For 16 films with (11-20) faces, I computed the ionisation energy, electron affinity and band gap with GPAW at the WC level, and the results are collected in the following table. The geometry of each crystal comes from a prior relaxation with PBEsol.

| crystal | crystal structure | film | ionisation energy (eV) | electron affinity (eV) | band gap (eV) |
|---|---|---|---|---|---|
| BaCaS2(11-20) | R-3m | 4.2 Å | 4.49 | 1.6 | 2.9 |
| SiC2(11-20) | P-3m1 | 4.4 Å | 4.62 | 4.5 | 0.2 |
| Ca2SF2(11-20) | – | 10 Å, Ca at the surface | 4.63 | 1.5 | 3.2 |
| Ge3TeSeS(11-20) | P3m1 | 5.9 Å | 4.67 | 4.1 | 0.6 |
| InTlS2(11-20) | R-3m | 5.8 Å | 4.73 | 3.9 | 0.8 |
| LiCuBrCl(11-20) | P3m1 | 5.8 Å | 4.75 | 2.3 | 2.4 |
| GaInSb2(11-20) | P3m1 | 6.7 Å | 4.81 | 4.3 | 0.5 |
| AlBN2(11-20) | P3m1 | 5.7 Å | 5.12 | 2.7 | 2.4 |
| AlGaPN(11-20) | P3m1 | 5.3 Å | 5.39 | 4.4 | 1.0 |
| Al2SbP(11-20) | R3m | 4.1 Å | 5.42 | 3.6 | 1.9 |
| Hg2SeS(11-20) | P3m1 | 8.5 Å | 5.57 | 4.7 | 0.9 |
| MgZnTe2(11-20) | P3m1 | 4.4 Å | 5.86 | 2.8 | 3.0 |
| ZnSe(11-20) | wurtzite | 8.0 Å | 5.87 | 3.7 | 2.2 |
| LiGaO2(11-20) | R-3m | 8.7 Å | 6.00 | 3.4 | 2.6 |
| KBrO3(11-20) | R3m | 5.9 Å | 6.64 | 2.1 | 4.5 |
| AlGaO3(11-20) | R3c | 9.8 Å | 7.13 | 4.8 | 2.3 |

The table shows a general trend of smaller band gaps in crystals with larger electron affinities. Compared with Ge3TeSeS(11-20), AlGaO3(11-20) has a larger electron affinity, 4.8 eV against 4.1 eV. Its band gap, however, is larger: 2.3 eV for AlGaO3(11-20) and 0.6 eV for Ge3TeSeS(11-20). Another case I found runs against the trend as well. For Hg2SeS(11-20) the electron affinity is 4.7 eV and for GaInSb2(11-20) it is 4.3 eV, so Hg2SeS(11-20) has the larger electron affinity. Even so, the band gap of Hg2SeS(11-20), 0.9 eV, is larger than that of GaInSb2(11-20), 0.5 eV. AlGaO3(11-20) has the largest electron affinity in the table, at 4.8 eV, while Ca2SF2(11-20) has the smallest, at 1.5 eV. The 4 crystals that contain gallium have a mean electron affinity of 4.2 eV, and the others one of 3.1 eV.